For 10 crystals that contain oxygen we compute the density, mean nearest-neighbour distance and minimum direct gap with LAK, using VASP 6.6.1, and collect the results in the table below.

```
crystal	structure	density (g/cm³)	mean nearest-neighbour distance (Å)	minimum direct gap (eV)
SiO2	I4_1/amd	3.88	1.76	8.122
BeSO4	I-4	2.53	1.49	8.004
Si3GeO8	C2/m	4.79	1.78	5.106
La2O3	Pbcn	6.10	2.40	4.508
MgO	P4_2/mnm	2.70	1.95	4.267
NaTaO3	Fd-3m	5.85	2.12	3.403
Ba2TaAlO6	P4/mmm	7.29	2.15	1.899
SrPt2PbO6	P-6m2	8.89	2.19	1.859
ScBiO3	cubic perovskite	7.34	2.21	1.429
TiPbSO2	P4/mmm	6.68	2.26	0.737
```

A larger minimum direct gap tends to go with a lower density in this table. Si3GeO8 and MgO depart from the trend. With a minimum direct gap of 5.106 eV, Si3GeO8 exceeds MgO (4.267 eV), yet the density of Si3GeO8, 4.79 g/cm³, is higher than that of MgO, 2.70 g/cm³. For the minimum direct gap, SiO2 marks the upper end of the table at 8.122 eV, and TiPbSO2 marks the lower end at 0.737 eV.